### Computed transverse speed of sound and volume per atom of selected crystals that contain sulfur

The table below gives the transverse speed of sound and volume per atom of 13 crystals that contain sulfur, calculated with PBE in the unnamed plane-wave code.

| crystal | structure | transverse speed of sound (km/s) | volume per atom (Å³) |
|---|---|---|---|
| BaS2 | C2/c | 1.9 | 30.0 |
| Zn3Hg3Te2Se3S | P31m | 1.7 | 28.2 |
| Sn4Se7S | R3m | 1.9 | 27.7 |
| CdHg2S3 | P3m1 | 1.6 | 26.6 |
| Ge3SnTe2S2 | Pm | 1.8 | 26.2 |
| ZnCd5SeS5 | P3m1 | 2.0 | 25.6 |
| Sn2SeS3 | R-3m | 2.3 | 25.4 |
| HfPtSe2S2 | Imm2 | 1.6 | 23.1 |
| CeS | rock salt | 2.9 | 23.0 |
| GaCuSeS | P-4 | 2.6 | 20.8 |
| Zr2TeSO2 | P2_1 | 2.6 | 17.4 |
| Zr4TeS3O4 | R3 | 2.9 | 16.6 |
| OsS2 | Pa-3 | 3.9 | 15.1 |

At 30.0 Å³, the volume per atom of BaS2 is the largest in the set. At the other end is OsS2, with 15.1 Å³. Crystals with a higher transverse speed of sound tend to have a smaller volume per atom. The trend does not hold for BaS2 and HfPtSe2S2. Although BaS2 has a higher transverse speed of sound (1.9 km/s versus 1.6 km/s), its volume per atom is larger, at 30.0 Å³ compared with 23.1 Å³.